Computed ionisation energy, minimum direct gap and electron affinity for a set of films that contain chlorine

Calculated values of the ionisation energy, minimum direct gap and electron affinity are presented for 8 films that contain chlorine. The calculations were carried out with ABINIT at the PBEsol level.

| crystal | crystal structure | film | ionisation energy (eV) | minimum direct gap (eV) | electron affinity (eV) |
|---|---|---|---|---|---|
| BaHCl(100) | – | 9 Å, Ba at the surface | 4.807 | 3.52 | 1.3 |
| Li4PCl(11-20) | R-3m | 10.5 Å | 4.058 | 1.21 | 2.8 |
| BaPbH2Cl2(100) | – | 9 Å, Pb at the surface | 4.964 | 2.20 | 2.9 |
| BaSrH2Cl2(100) | – | 9 Å, Sr at the surface | 5.544 | 3.91 | 1.7 |
| BaCaH2Cl2(100) | – | 9 Å, Ca at the surface | 5.917 | 3.86 | 2.2 |
| Sr2MgH5Cl(10-10) | – | 9 Å, Cl at the surface | 3.988 | 2.12 | 1.9 |
| CaCl2(111) | fluorite | 7.6 Å | 7.335 | 5.24 | 2.1 |
| Li3ICl2(100) | I4/mmm | 3.9 Å | 5.439 | 3.48 | 2.0 |

Of the crystals considered, CaCl2(111) has the highest ionisation energy, at 7.335 eV, whereas Sr2MgH5Cl(10-10) has the lowest, at 3.988 eV. In broad terms, the minimum direct gap tends to be larger where the ionisation energy is higher. Li4PCl(11-20) and Sr2MgH5Cl(10-10) run counter to this tendency. The ionisation energy of Li4PCl(11-20) (4.058 eV) exceeds that of Sr2MgH5Cl(10-10) (3.988 eV), whereas the minimum direct gap of Li4PCl(11-20) (1.21 eV) is smaller than that of Sr2MgH5Cl(10-10) (2.12 eV).